A comparison of density and volume per atom for crystals that contain magnesium

Using LDA+SOC in VASP, the density and volume per atom were calculated for 7 crystals that contain magnesium, and these values make up the table below. Unlike the other columns, the mean atomic mass was not calculated but taken from the formula of each crystal.

| crystal | density (g/cm³) | mean atomic mass (u) | volume per atom (Å³) |
|---|---|---|---|
| MgSnBi2 (R3m) | 6.479 | 140 | 35.941 |
| MgSnSb2 (R3m) | 4.784 | 97 | 33.541 |
| MgCdSe2 (P3m1) | 4.637 | 74 | 26.378 |
| MgTe (NiAs type) | 5.015 | 76 | 25.148 |
| MgSnP2 (R3m) | 3.481 | 51 | 24.443 |
| MgSe (rock salt) | 4.361 | 52 | 19.662 |
| LiMgAs (half-Heusler) | 3.122 | 35 | 18.824 |

Of all the crystals in the table, MgSnBi2 has the largest volume per atom at 35.941 Å³, while LiMgAs has the smallest volume per atom at 18.824 Å³. In most cases, the crystals with a higher mean atomic mass are also the ones whose volume per atom is larger, so the two properties tend to rise together. MgTe does not follow this trend, however: its mean atomic mass is higher than that of MgCdSe2 (76 u against 74 u), yet its volume per atom, 25.148 Å³, is smaller than the 26.378 Å³ of MgCdSe2.